# A comparison of maximum atomic spin moment, density of states near the Fermi level and work function across films that contain cobalt

The maximum atomic spin moment, density of states near the Fermi level and work function of 8 films that contain cobalt are given in the table below. None of these values is measured: each was calculated with LDA in VASP. Before these calculations, the structures were relaxed using a different method, PBEsol.

| crystal | crystal structure | film | max. spin moment of an atom (μB) | DOS within 0.2 eV of the Fermi level (states/eV per atom) | work function (eV) |
|---|---|---|---|---|---|
| CoRh(10-11) | R-3m | 9.0 Å | 1.66 | 1.54 | 5.17 |
| CoNi(11-20) | WC type | 7.4 Å | 1.87 | 1.48 | 4.84 |
| CrCo2Si(110) | Heusler | 5.9 Å | 2.32 | 1.38 | 5.02 |
| FeCo(010) | Cmmm | 10.0 Å | 2.69 | 1.12 | 5.28 |
| Co3Si2(11-20) | P-6m2 | 7.5 Å | 0.58 | 1.08 | 5.21 |
| CoCu2(001) | I4/mmm | 16.5 Å | 1.50 | 0.93 | 4.99 |
| CoCuAg2(110) | P4mm | 7.7 Å | 1.64 | 0.86 | 4.77 |
| CaCo2As2(101) | I4/mmm | 7.4 Å | 0.00 | 0.62 | 4.72 |

CoRh(10-11) comes out with the highest density of states near the Fermi level in the table, 1.54 states/eV per atom, whilst CaCo2As2(101) has the lowest density of states near the Fermi level, 0.62 states/eV per atom. Broadly speaking, the density of states near the Fermi level and the maximum atomic spin moment rise together, though there are some exceptions. One exception concerns CoRh(10-11) and FeCo(010). The density of states near the Fermi level is higher for CoRh(10-11) (1.54 states/eV per atom) than for FeCo(010) (1.12 states/eV per atom), while the maximum atomic spin moment of CoRh(10-11), at 1.66 μB, is smaller than that of FeCo(010), at 2.69 μB.